For 8 crystals of space group R3m, MACE-MPA-0+D3(BJ) calculations in MACE 0.3.16 yield the elastic constant C13, mean nearest-neighbour distance and elastic constant C44 shown in the table.

```
crystal,C13 (GPa),mean nearest-neighbour distance (Å),C44 (GPa)
Zn2AlGaIn2O8,118,1.98,56.0
Zn2Ga2CdO6,103,2.00,25.6
Sc2Al2InN5,102,2.16,125.5
Hf2BrN2Cl,17,2.35,12.0
Ga5AsP4,48,2.37,35.8
Zn2Cd2TeSe3,33,2.55,11.7
GaIn4As5,36,2.59,18.6
Al6GaSb7,38,2.66,22.4
```

In general, where the elastic constant C13 is higher, the mean nearest-neighbour distance is smaller. One exception is Al6GaSb7 compared with Hf2BrN2Cl. Its elastic constant C13 is higher (38 GPa against 17 GPa), while its mean nearest-neighbour distance is larger (2.66 Å against 2.35 Å). Al6GaSb7 tops the table in mean nearest-neighbour distance with 2.66 Å. Zn2AlGaIn2O8 sits at the bottom with 1.98 Å.